# Table of minimum direct gap and ionisation energy for films that contain oxygen

Calculations with HSE06@PBE, performed in GPAW, yield the minimum direct gap and ionisation energy of the 9 films that contain oxygen listed below. The geometries on which these values rest were obtained by relaxation with PBEsol.

```
crystal,crystal structure,film,minimum direct gap (eV),ionisation energy (eV)
Y2O3(0001),R-3c,5.0 Å,3.863,4.550
ZrO2(100),P4_2/nmc,9.0 Å,4.995,6.257
In2O3(100),Pbcn,16.0 Å,2.184,6.944
YTaO4(100),P2_1,15.3 Å,4.801,7.985
CsSbO2(001),C2/c,7.1 Å,3.592,5.146
Ga2O3(0001),R-3c,4.5 Å,4.145,7.448
HfO2(101),P4_2/nmc,11.7 Å,6.187,7.985
GeO2(100),P4_12_12,9.9 Å,5.113,9.676
TaBO4(110),I4_1/amd,13.2 Å,5.345,9.269
```

The largest minimum direct gap in the table belongs to HfO2(101), with 6.187 eV, and the smallest to In2O3(100), with 2.184 eV. The ionisation energy and the minimum direct gap tend to rise together across the table. The tendency does not hold for In2O3(100) and Y2O3(0001). With an ionisation energy of 6.944 eV, In2O3(100) exceeds Y2O3(0001) (4.550 eV), but the minimum direct gap of In2O3(100), 2.184 eV, is smaller than that of Y2O3(0001), 3.863 eV.